Electron affinity and band gap for a set of films that contain zinc

The table below gives calculated values of the electron affinity and band gap for 11 films that contain zinc. All calculations used LDA as implemented in GPAW 26.7.0. Structural relaxation had been carried out beforehand with PBEsol.

| crystal | crystal structure | film | electron affinity (eV) | band gap (eV) |
|---|---|---|---|---|
| ZnTl2GeSe4(100) | I-42m | 11.9 Å | 5.2 | 0.52 |
| MgZnCdO3(100) | Imm2 | 8.3 Å | 4.9 | 0.98 |
| ZnGeN2(010) | Pna2_1 | 9.6 Å | 4.7 | 1.68 |
| Zn2HgTe3(11-20) | P3m1 | 8.8 Å | 4.1 | 1.21 |
| MgZnO2(11-20) | P3m1 | 6.5 Å | 4.0 | 2.20 |
| ZnBeO2(110) | I-42d | 9.0 Å | 4.0 | 2.73 |
| Zn2SeS(11-20) | P3m1 | 7.8 Å | 3.9 | 2.30 |
| ZnS(11-20) | wurtzite | 11.3 Å | 3.9 | 2.43 |
| ZnBe2CdTe3Se(010) | Cm | 6.2 Å | 3.9 | 1.86 |
| CdZnS2(11-20) | R3m | 3.9 Å | 3.8 | 2.46 |
| Zn2TeSe(11-20) | P3m1 | 6.2 Å | 3.8 | 2.09 |

With few exceptions, the electron affinity is smaller where the band gap is larger. For ZnBeO2(110) and Zn2TeSe(11-20), the trend does not hold: the band gap is 2.73 eV for ZnBeO2(110) and 2.09 eV for Zn2TeSe(11-20), whereas the electron affinity is 4.0 eV and 3.8 eV, respectively, so the electron affinity of ZnBeO2(110) is larger.